**Calculated substitution energy and gap between filled and empty levels for point defects in crystals that contain oxygen**

Below are 11 point defects in crystals that contain oxygen. For each, the table gives substitution energy and gap between filled and empty levels, calculated with HSE06 in the unnamed plane-wave code.

```
crystal   crystal structure                      defect  substitution energy (eV)  gap between filled and empty levels (eV)
Ti3Pb2O8               C2/m  Sb-doped, cell of 26 atoms                      0.96                                     1.502
LaAsO4               I4_1/a  Ge-doped, cell of 24 atoms                      2.00                                     0.364
CaV2O6                 C2/m   S-doped, cell of 54 atoms                      2.85                                     3.369
Ni2SiO4              spinel  Pt-doped, cell of 28 atoms                      4.99                                     2.333
LiNbO2             P6_3/mmc  Se-doped, cell of 32 atoms                      5.04                                     2.108
ZnO                wurtzite  Se-doped, cell of 36 atoms                      5.13                                     1.812
ZrSiO4               I4_1/a   S-doped, cell of 24 atoms                      5.51                                     4.300
Ca2SnO4                Pbam  As-doped, cell of 28 atoms                      6.41                                     1.197
SnO2                   Pbcn  Cd-doped, cell of 24 atoms                      6.57                                     0.907
Ca2SiO4              I4/mmm  Se-doped, cell of 35 atoms                      7.66                                     5.243
LiTaO3                  R3c  Si-doped, cell of 40 atoms                      9.39                                     1.198
```

No clear link between substitution energy and gap between filled and empty levels appears here. At the top of the range is Si-doped LiTaO3, with the highest substitution energy: 9.39 eV. At the bottom is Sb-doped Ti3Pb2O8, with 0.96 eV.